Using MS1 in VASP, we calculated the density, volume per atom and band gap of 18 crystals of three elements, and the results are listed below.

| crystal | density (g/cm³) | volume per atom (Å³) | band gap (eV) |
|---|---|---|---|
| Ti2NiMo (P4/mmm) | 7.11 | 14.612 | 0.00 |
| FeNi2Pd (P4/mmm) | 9.68 | 11.997 | 0.00 |
| Ta3NbRh12 (Im-3m) | 13.58 | 14.300 | 0.00 |
| SrGa2Ag3 (P6/mmm) | 7.39 | 20.617 | 0.00 |
| Al3Ni2Ru (P4/mmm) | 6.72 | 12.330 | 0.00 |
| Al3Rh2Ru (P4/mmm) | 8.13 | 13.200 | 0.00 |
| Ca3SnO (Pm-3m) | 3.68 | 22.977 | 0.18 |
| Ca3SiO (Pm-3m) | 2.56 | 21.336 | 0.42 |
| LaAlSe3 (R-3c) | 5.56 | 24.049 | 0.99 |
| CdSiAs2 (I-42d) | 5.01 | 24.073 | 1.09 |
| Ba3Ga2O6 (I4/mmm) | 6.25 | 15.647 | 1.26 |
| LiMgAs (half-Heusler) | 3.01 | 19.551 | 1.78 |
| MgGa2Te4 (I-4) | 4.84 | 33.059 | 1.82 |
| MgTiN2 (I-42d) | 3.31 | 12.549 | 2.60 |
| YBiO3 (P3m1) | 7.82 | 14.683 | 2.68 |
| Si3Ge3N8 (Cc) | 4.30 | 11.412 | 3.83 |
| LaAlO3 (R-3c) | 6.48 | 10.965 | 4.55 |
| Si2N2O (Cmc2_1) | 2.78 | 11.964 | 5.65 |

For volume per atom, the extremes are MgGa2Te4 (33.059 Å³), with the largest value, and LaAlO3 (10.965 Å³), with the smallest value. In this table, volume per atom and band gap show no clear relation to each other. The volume per atom of Ti2NiMo is 14.612 Å³, almost the same as the 14.683 Å³ of YBiO3. Their band gap values are clearly apart, though, at 0.00 eV and 2.68 eV.